I ran PBE calculations in the unnamed code for 14 crystals of the Cu3Au type, and the table collects the resulting volume per atom and density. I include the mean atomic mass for reference. It depends only on the formula.

| crystal | volume per atom (Å³) | density (g/cm³) | mean atomic mass (u) |
|---|---|---|---|
| TlMo3 | 17.1 | 11.97 | 123.06 |
| CoRu3 | 13.0 | 11.56 | 90.54 |
| BaRu3 | 17.9 | 10.19 | 110.13 |
| Ni3I | 13.9 | 9.04 | 75.74 |
| NiGe3 | 16.4 | 6.99 | 69.15 |
| LaMn3 | 18.1 | 6.98 | 75.93 |
| In3Se | 27.5 | 6.40 | 105.86 |
| SnSe3 | 23.2 | 6.37 | 88.91 |
| NbB3 | 9.1 | 5.71 | 31.33 |
| Y3Ti | 28.0 | 4.67 | 78.65 |
| SrBr3 | 29.6 | 4.59 | 81.83 |
| ZnH3 | 6.3 | 4.49 | 17.10 |
| CsCr3 | 27.7 | 4.32 | 72.22 |
| Si3O | 13.1 | 3.18 | 25.06 |

Crystals with a higher mean atomic mass mostly turn out to have a higher density as well. The rule does not hold for SrBr3 compared with NiGe3. Its mean atomic mass is higher (81.83 u versus 69.15 u), but its density is lower (4.59 g/cm³ versus 6.99 g/cm³).

I find the comparison between SrBr3 and NiGe3 instructive. SrBr3 has the heavier atoms, but each takes up 29.6 Å³, against 16.4 Å³ in NiGe3. Since density is the mean atomic mass divided by the volume per atom, that larger volume is what makes SrBr3 the less dense crystal. The densities range from 3.18 g/cm³ for Si3O up to 11.97 g/cm³ for TlMo3.